# Calculated work function and mean nearest-neighbour distance of single layers

The values in the table below are the work function and mean nearest-neighbour distance of 8 single layers, calculated with r2SCAN using VASP 6.6.1.

```
crystal       work function (eV)  mean nearest-neighbour distance (Å)
WMoS4                        5.9                                2.402
CrS2                         6.5                                2.353
ZrSiTe                       4.8                                2.789
WS2                          5.9                                2.410
MoS2                         6.0                                2.406
ZrHf2PbTe4S4                 5.8                                2.665
HfMoTe4                      5.4                                2.783
HfPbTe2S2                    5.9                                2.673
```

Of all the crystals in the table, CrS2 has the largest work function, at 6.5 eV, while ZrSiTe has the smallest, at 4.8 eV. The mean nearest-neighbour distance and the work function broadly run against each other here, so that a larger mean nearest-neighbour distance usually comes with a smaller work function. MoS2 and WMoS4 go against the trend. With a mean nearest-neighbour distance of 2.406 Å, MoS2 lies above WMoS4 at 2.402 Å, while its work function is larger, at 6.0 eV against 5.9 eV. If you separate out the 4 crystals that contain tellurium, their mean work function is 5.5 eV, against 6.1 eV for the remaining ones.